For 11 point defects in crystals that contain zinc, we calculated the defect formation energy and maximum gap near the Fermi level with r2SCAN, using VASP, and the results are collected in the table below.

| crystal | crystal structure | defect | defect formation energy (eV) | max. gap near the Fermi level (eV) |
|---|---|---|---|---|
| HgZnTe2 | P6_3mc | Hg-on-Zn antisite, cell of 32 atoms | 0.725 | 0.32 |
| Zn4SeS3 | P3m1 | S vacancy (site 3 of 3), cell of 31 atoms | 4.197 | 1.51 |
| MgZn7O8 | Amm2 | Mg-on-Zn antisite (site 3 of 4), cell of 32 atoms | −2.520 | 1.55 |
| Zn2Cd2SeS3 | P3m1 | S vacancy (next to 4 Cd), cell of 31 atoms | 2.901 | 1.56 |
| ZnCdTe2 | Cm | Te vacancy (site 4 of 4), cell of 31 atoms | 2.807 | 1.72 |
| Mg2ZnCdO4 | P4/mmm | O vacancy (next to 2 Cd and 4 Mg), cell of 31 atoms | 4.393 | 1.74 |
| MgZn2Se3 | P3m1 | Zn-on-Mg antisite, cell of 24 atoms | 1.201 | 2.02 |
| MgZn5O6 | Cm | O vacancy (site 6 of 6), cell of 35 atoms | 4.670 | 2.15 |
| ZnCO3 | R-3c | C interstitial, cell of 41 atoms | 5.016 | 2.37 |
| ZnAl2S4 | spinel | Al vacancy, cell of 27 atoms | 6.940 | 2.46 |
| Mg2ZnO3 | P2_1/m | O vacancy (next to 3 Mg and 3 Zn), cell of 23 atoms | 5.619 | 2.74 |

In general, the defect formation energy is higher where the maximum gap near the Fermi level is larger, although the trend is not strict. The trend does not hold for the Zn-on-Mg antisite in MgZn2Se3 and the S vacancy in Zn4SeS3. Although the maximum gap near the Fermi level of the Zn-on-Mg antisite in MgZn2Se3, 2.02 eV, is larger than that of the S vacancy in Zn4SeS3, 1.51 eV, its defect formation energy is lower, at 1.201 eV against 4.197 eV. The values of the maximum gap near the Fermi level span from 0.32 eV, found for the Hg-on-Zn antisite in HgZnTe2, to 2.74 eV, found for the O vacancy in Mg2ZnO3. The Mg-on-Zn antisite in MgZn7O8 and the S vacancy in Zn2Cd2SeS3 have nearly the same maximum gap near the Fermi level (1.55 eV and 1.56 eV), but their defect formation energy differs clearly, at −2.520 eV and 2.901 eV. Energies of the neutral defects are given relative to the pure elements, with which atoms are exchanged.